Computed defect formation energy, maximum shift of a host atom and density of states near the Fermi level of point defects in crystals that contain selenium

Calculated defect formation energy, maximum shift of a host atom and density of states near the Fermi level for 6 point defects in crystals that contain selenium are given in the table. The calculations used PBEsol as implemented in VASP.

```
crystal     crystal structure                               defect  defect formation energy (eV)  max. shift of a host atom (Å)  DOS within 0.4 eV of the Fermi level (states/eV per atom)
KNi2Se2                I4/mmm  Ni-on-Se antisite, cell of 25 atoms                           3.4                          0.580                                                        1.0
Nb4GaSe8                F-43m    Ga interstitial, cell of 27 atoms                           1.5                          0.293                                                        0.4
PdPtTe2Se2                 Pm  Se-on-Pd antisite, cell of 24 atoms                           1.2                          0.285                                                        0.4
NiSe                NiAs type  Ni-on-Se antisite, cell of 32 atoms                           0.9                          0.096                                                        0.8
PdSe                NiAs type  Pd-on-Se antisite, cell of 36 atoms                           0.6                          0.493                                                        0.6
NiTeSe                   P3m1  Se-on-Te antisite, cell of 27 atoms                           0.0                          0.056                                                        0.5
```

The maximum shift of a host atom and the defect formation energy broadly rise together. Crystals with a larger maximum shift of a host atom mostly also have a higher defect formation energy. Compare the Pd-on-Se antisite in PdSe with the Se-on-Pd antisite in PdPtTe2Se2. The maximum shift of a host atom is 0.493 Å for the Pd-on-Se antisite in PdSe and 0.285 Å for the Se-on-Pd antisite in PdPtTe2Se2, so it is larger for the Pd-on-Se antisite in PdSe, yet the defect formation energy of the Pd-on-Se antisite in PdSe, 0.6 eV, is lower than the 1.2 eV of the Se-on-Pd antisite in PdPtTe2Se2. The maximum shift of a host atom ranges from 0.056 Å for the Se-on-Te antisite in NiTeSe to 0.580 Å for the Ni-on-Se antisite in KNi2Se2.